# Computed density of states near the Fermi level and change in volume per atom of point defects in crystals that contain nickel

For 6 point defects in crystals that contain nickel, the density of states near the Fermi level and change in volume per atom were calculated with PBE using VASP, and the results are collected in the table.

| crystal | crystal structure | defect | DOS within 0.4 eV of the Fermi level (states/eV per atom) | change in volume (%) |
|---|---|---|---|---|
| AlNi2As | Pmn2_1 | 12.5% Zn, −0.8% biaxial strain in the (001) plane | 0.4 | 0.224 |
| NiSi2 | R-3m | 25% Sb, −2% biaxial strain in the (111) plane | 0.4 | 16.833 |
| TiNiSi2 | Pmn2_1 | 12.5% Hf | 0.4 | 1.252 |
| Al3Ni2 | R-3m | 12.5% Pd | 0.7 | 1.792 |
| TiAlCoNi | P4mm | 12.5% W | 0.8 | −1.378 |
| Fe3Ni2 | P4/mmm | 25% Pt | 0.9 | 5.834 |

In this table, the density of states near the Fermi level and the change in volume per atom showed no clear relation.